This table gives calculated values of the density of states near the Fermi level and work function for 10 films with (100) faces, obtained with rSCAN in GPAW. The crystal structures were relaxed beforehand with PBE.

```
crystal          crystal structure                     film  DOS within 0.2 eV of the Fermi level (states/eV per atom)  work function (eV)
HfTiNi2Si4(100)                  –   8 Å, Hf at the surface                                                       0.36                 4.2
Pt2SiGe(100)                Pmn2_1                    9.1 Å                                                       0.38                 5.0
ZrHf2TaSi4(100)                  –  11 Å, Ta at the surface                                                       0.40                 4.2
TiNiSi2(100)                     –   8 Å, Ti at the surface                                                       0.43                 4.4
CoCuSi2(100)                Pmn2_1                   10.2 Å                                                       0.43                 4.7
ZrHfSi2(100)                     –  11 Å, Zr at the surface                                                       0.47                 3.7
ZrNiGe2(100)                Pmn2_1                    7.9 Å                                                       0.49                 4.2
TiPdSi2(100)                Pmn2_1                    7.8 Å                                                       0.50                 4.7
NbWSi4(100)                   C2/m                    4.0 Å                                                       0.80                 4.5
Hf4InAg(100)                  C2/m                    5.8 Å                                                       2.31                 3.9
```

The density of states near the Fermi level is highest for Hf4InAg(100) (2.31 states/eV per atom) and lowest for HfTiNi2Si4(100) (0.36 states/eV per atom). The table shows no clear relation between work function and density of states near the Fermi level.